Data on crystals that contain molybdenum: maximum zone-centre phonon frequency without LO shift, minimum optical phonon frequency and mean nearest-neighbour distance

For 17 crystals that contain molybdenum, the maximum zone-centre phonon frequency without LO shift, minimum optical phonon frequency and mean nearest-neighbour distance were calculated with PET-MAD-S 1.6+D3(BJ) using UPET, and the results are given below.

| crystal | max. phonon at Γ, no LO shift (cm⁻¹) | min. optical phonon at Γ (cm⁻¹) | mean nearest-neighbour distance (Å) |
|---|---|---|---|
| MoTeSe (Pmn2_1) | 304.6 | 12.4 | 2.60 |
| Mo2TeSe3 (Pmc2_1) | 336.3 | 24.9 | 2.55 |
| MoTeSe (P-6m2) | 343.9 | 21.3 | 2.62 |
| MoSe2 (P6_3/mmc) | 354.9 | -27.9 | 2.52 |
| Mo4Te2Se3S3 (Pm) | 407.6 | 26.1 | 2.49 |
| NbReMoS6 (Cm) | 414.9 | 109.0 | 2.40 |
| WMoSe2S2 (P-6m2) | 426.3 | 30.1 | 2.46 |
| W3MoSe2S6 (Imm2) | 428.9 | 15.3 | 2.42 |
| WMo3Se2S6 (Pmm2) | 430.5 | 28.1 | 2.42 |
| MoSeS (P-6m2) | 433.3 | 13.7 | 2.46 |
| TaReMo2S8 (Pmm2) | 441.3 | 30.9 | 2.41 |
| WMoS4 (P-6m2) | 441.7 | 32.2 | 2.41 |
| MoAsF (R3m) | 468.3 | 183.5 | 2.29 |
| HfMoO5 (Pm) | 892.6 | -282.0 | 1.88 |
| Na2MoSnO6 (R-3) | 893.6 | 66.0 | 2.00 |
| V2MoSiO10 (P-4) | 1030.6 | 119.1 | 1.67 |
| MoSiN2F4 (Amm2) | 1235.2 | 56.3 | 1.70 |

Crystals with a higher maximum zone-centre phonon frequency without LO shift mostly have a smaller mean nearest-neighbour distance. MoSeS and NbReMoS6 go against this tendency. The maximum zone-centre phonon frequency without LO shift of MoSeS is higher (433.3 cm⁻¹ against 414.9 cm⁻¹), yet its mean nearest-neighbour distance is larger: 2.46 Å against 2.40 Å. MoTeSe (P-6m2) has the largest mean nearest-neighbour distance, 2.62 Å, while V2MoSiO10 has the smallest, 1.67 Å. Where the table gives a negative frequency, the mode is imaginary, and the structure in this form is therefore not stable. Not all crystals listed here are known to be makeable, and calculations of this kind cannot show it. Some exist only on paper.